Films that contain magnesium and their calculated electron affinity, band gap and surface energy

These 13 films that contain magnesium are listed with their electron affinity, band gap and surface energy, which we calculated with PBE in SIESTA.

| crystal | crystal structure | film | electron affinity (eV) | band gap (eV) | surface energy (J/m²) |
|---|---|---|---|---|---|
| MgZn2O3(010) | Imm2 | 14.7 Å | 4.27 | 1.7 | 1.1 |
| MgMnS2(010) | Cm | 7.3 Å | 4.25 | 0.7 | 0.6 |
| MgTe(10-10) | P6_422 | 10.3 Å | 3.74 | 1.9 | 0.4 |
| MgCd4Te5(100) | Imm2 | 9.3 Å | 3.70 | 1.7 | 0.2 |
| CaMg2Bi2(11-20) | P-3m1 | 7.1 Å | 3.56 | 0.4 | 0.6 |
| MgZnO2(11-20) | R3m | 9.8 Å | 3.45 | 2.0 | 1.3 |
| MgZn3Te2S2(11-20) | P3m1 | 6.3 Å | 3.13 | 2.3 | 0.3 |
| Mg2Sn(111) | antifluorite | 3.9 Å | 3.11 | 0.2 | 0.6 |
| MgZn4S5(11-20) | R3m | 5.8 Å | 3.04 | 3.0 | 0.5 |
| MgZnCd2Te4(010) | Cm | 4.6 Å | 2.99 | 2.5 | 0.2 |
| MgZnTe2(11-20) | P3m1 | 4.5 Å | 2.63 | 3.1 | 0.3 |
| MgSiN2(010) | Pna2_1 | 16.2 Å | 2.26 | 3.1 | 2.0 |
| MgBe3O4(11-20) | P3m1 | 7.2 Å | 1.93 | 4.2 | 0.9 |

Looking at electron affinity, the range runs from 1.93 eV for MgBe3O4(11-20) up to 4.27 eV for MgZn2O3(010). Band gap and electron affinity roughly move against each other: where the band gap is larger, the electron affinity is mostly smaller. Take MgTe(10-10) and Mg2Sn(111): the band gap is larger for MgTe(10-10) (1.9 eV against 0.2 eV), but the electron affinity is larger (3.74 eV against 3.11 eV).